To get a feel for how such data can be read, we start from a table of 13 crystals that contain germanium. Their minimum direct gap, bulk modulus and elastic constant C44 were calculated with r2SCAN in VASP 6.6.1.

```
crystal           structure  minimum direct gap (eV)  bulk modulus (GPa)  C44 (GPa)
BaGeF6                 R-3m                    6.905               61.25       19.2
Hf2SiGeO8             I-4m2                    5.618              234.01      105.0
GeO2                 P3_121                    4.149               43.88       32.2
GeC                    P3m1                    3.503              188.56      139.7
TiGeO3     cubic perovskite                    2.460              200.39       82.7
GeS2                 P3_121                    2.348               31.96       21.7
MgGeP2                I-42d                    1.736               72.50       51.3
Cd2GeO4               I-42d                    1.601               83.64       35.1
CsGeI2F              P4/mmm                    0.839               27.75       14.7
TiMnIrGe              F-43m                    0.835              239.47      118.0
SrGe2PbO6             Fm-3m                    0.699              192.97      159.0
MgGeN2                  R3m                    0.618              147.47       48.6
Si5GeSn2              P-42m                    0.540               75.33       62.6
```

The bulk modulus and the elastic constant C44 generally go up together here: where the bulk modulus is higher, the elastic constant C44 is usually higher too. The comparison of Hf2SiGeO8 with GeC goes against the trend. Although Hf2SiGeO8 has the higher bulk modulus of the two, 234.01 GPa rather than 188.56 GPa, its elastic constant C44 is lower: 105.0 GPa against 139.7 GPa. If we sort the table by elastic constant C44, SrGe2PbO6 comes out on top with 159.0 GPa, and CsGeI2F sits at the bottom with 14.7 GPa.